**Calculated band gaps, crystals of space group R-3m that contain silicon**

We calculate band gaps for 8 crystals of space group R-3m that contain silicon with r2SCAN, running VASP, and list the results below. Before these calculations, another method, PBE, relaxes the crystal structures. We take the mean atomic mass from the formula, not from the calculations. Some of these crystals exist only on paper, and calculations like these do not show which of them can be made.

```json
[
  {"crystal": "Si5GeN8", "mean atomic mass (u)": 23.22, "band gap (eV)": 2.87},
  {"crystal": "MgSiN2", "mean atomic mass (u)": 20.10, "band gap (eV)": 4.89},
  {"crystal": "NiRuSi4", "mean atomic mass (u)": 45.35, "band gap (eV)": 0.00},
  {"crystal": "Si5PbN8", "mean atomic mass (u)": 32.83, "band gap (eV)": 1.34},
  {"crystal": "CoPtRu2Si8", "mean atomic mass (u)": 56.74, "band gap (eV)": 0.00},
  {"crystal": "CoPdRu2Si8", "mean atomic mass (u)": 49.35, "band gap (eV)": 0.00},
  {"crystal": "Mg3ZnSi2O8", "mean atomic mass (u)": 23.03, "band gap (eV)": 4.26},
  {"crystal": "CoNiRu2Si8", "mean atomic mass (u)": 45.37, "band gap (eV)": 0.00}
]
```

We see a general tendency for a higher mean atomic mass to go with a smaller band gap.